### Longitudinal speed of sound, refractive index, minimum direct gap and Young's modulus computed for a set of crystals of four elements

This table collects calculated longitudinal speed of sound, refractive index, minimum direct gap and Young's modulus for 10 crystals of four elements, obtained with PBEsol in VASP.

| crystal | structure | longitudinal speed of sound (km/s) | long-wavelength refractive index | minimum direct gap (eV) | Young's modulus (GPa) |
|---|---|---|---|---|---|
| Cs2NaYBr6 | Fm-3m | 2.727 | 1.783 | 4.2 | 23.6 |
| MgZnFeH6 | F-43m | 6.255 | 2.638 | 1.9 | 127.1 |
| NaLiTa2O6 | Fm-3m | 7.362 | 2.298 | 2.3 | 286.1 |
| Sr2MgSO6 | Fm-3m | 7.492 | 1.947 | 2.2 | 251.8 |
| Sc2AgAsSe2 | I-4m2 | 3.819 | 2.836 | 1.4 | 18.7 |
| Al2GaInN4 | P-42m | 7.656 | 2.386 | 1.9 | 237.4 |
| Y2ScInN4 | R3m | 7.205 | 3.168 | 1.4 | 273.0 |
| ScAlGa2N4 | P-42m | 7.665 | 2.450 | 2.9 | 195.4 |
| Li4SiGeO6 | Cm | 6.714 | 1.698 | 4.5 | 113.2 |
| MgZn2BeTe4 | P3m1 | 3.864 | 2.760 | 1.6 | 54.5 |

Most crystals with a higher Young's modulus also show a higher longitudinal speed of sound. The tendency does not hold for NaLiTa2O6 and ScAlGa2N4. Although NaLiTa2O6 has a higher Young's modulus, 286.1 GPa against 195.4 GPa, its longitudinal speed of sound of 7.362 km/s is lower than the 7.665 km/s of ScAlGa2N4. Another exception concerns Y2ScInN4 and Al2GaInN4. The Young's modulus of Y2ScInN4 is higher (273.0 GPa against 237.4 GPa), but its longitudinal speed of sound is lower (7.205 km/s against 7.656 km/s for Al2GaInN4). For the 3 crystals that contain nitrogen, the mean longitudinal speed of sound is 7.509 km/s, against 5.462 km/s for the rest. Among these crystals, the longitudinal speed of sound is highest for ScAlGa2N4 (7.665 km/s) and lowest for Cs2NaYBr6 (2.727 km/s).